Table: estimated Vickers hardness, elastic constant C11 and elastic constant C12 of elemental crystals

The table lists estimated Vickers hardness, elastic constant C11 and elastic constant C12 for 6 elemental crystals. All values were calculated with LDA in CP2K 2026.2.

```
crystal  structure  estimated Vickers hardness (GPa)  C11 (GPa)  C12 (GPa)
Sn         diamond                               4.2         72      32.37
Sn        P6_3/mmc                               4.2         87      29.44
Ge         diamond                               8.3        128      45.28
Si             R-3                              10.2        194      43.85
C          diamond                              83.1       1109     140.67
C         P6_3/mmc                              83.8       1261     105.96
```

There is a tendency here. A higher elastic constant C11 mostly means a higher estimated Vickers hardness.